# Calculated values of electron affinity and band gap for single layers

We calculated the electron affinity and band gap of 9 single layers with HSE06, using VASP 6.6.1, and collect the results in the table below. All calculations were performed on structures that had previously been relaxed with rVV10.

```
crystal	electron affinity (eV)	band gap (eV)
BN	1.004	5.65
GeS	3.008	2.45
SnS	2.883	2.16
Bi4Se3S3	4.184	1.65
WTe2	3.523	1.49
Sb4Se3S3	4.226	1.38
BAs	4.031	1.20
GeSnBi4Te8	4.296	1.06
HfIn2Se3	3.409	1.02
```

Among the crystals considered, GeSnBi4Te8 has the largest electron affinity (4.296 eV), whereas BN has the smallest electron affinity (1.004 eV). For the majority of entries, a crystal whose band gap is larger than that of another has a smaller electron affinity. For Bi4Se3S3 and HfIn2Se3 the trend is reversed: Bi4Se3S3 has the larger band gap of the two (1.65 eV against 1.02 eV), while its electron affinity is larger (4.184 eV against 3.409 eV).